# Calculated Young's modulus, Poisson's ratio and Debye temperature for crystals that contain chlorine

The table lists the Young's modulus, Poisson's ratio and Debye temperature of 17 crystals that contain chlorine, calculated with PBEsol in the unnamed plane-wave code. These results do not establish that each crystal can be made, and some of them exist only on paper.

| crystal | structure | Young's modulus (GPa) | Poisson's ratio | elastic Debye temperature (K) |
|---|---|---|---|---|
| Ba4ClF7 | Pm | 25.8 | 0.3529 | 171.04 |
| LaBi2ClO4 | P4/mmm | 77.3 | 0.3166 | 249.10 |
| LaScBr4Cl2 | Pm | 21.2 | 0.2308 | 155.33 |
| CsSnCl3 | Pnma | 20.3 | 0.3020 | 150.97 |
| In2ICl | C2/m | 22.2 | 0.3189 | 134.79 |
| PdPtCl4 | Pc | 11.5 | 0.2851 | 107.93 |
| K5NaMnCl8 | Immm | 25.0 | 0.2720 | 232.88 |
| NaLi2Sc3N3Cl3 | Cm | 91.7 | 0.2600 | 469.30 |
| Cs4GeSnCl12 | R-3m | 15.4 | 0.2679 | 140.13 |
| Ba3In2Cl2O5 | I4/mmm | 87.6 | 0.3007 | 299.72 |
| Cs2PtI2Cl2 | Cmmm | 14.3 | 0.2389 | 107.41 |
| Ac4Br3ClO4 | I4mm | 83.6 | 0.2784 | 241.89 |
| Cs12Br5Cl3O2 | R32 | 16.6 | 0.2555 | 123.96 |
| LaBr2Cl | Pm | 43.6 | 0.2778 | 203.47 |
| K2Na4MnCl8 | I4/mmm | 26.6 | 0.2804 | 245.51 |
| BaSrPCl | P4/mmm | 58.5 | 0.2565 | 256.26 |
| Cs2AuPCl6 | P4/mmm | 37.7 | 0.2993 | 201.88 |

No clear trend links Young's modulus and Poisson's ratio across these crystals. The Poisson's ratio averages 0.2606 over the 4 crystals that contain bromine and 0.2886 over all others.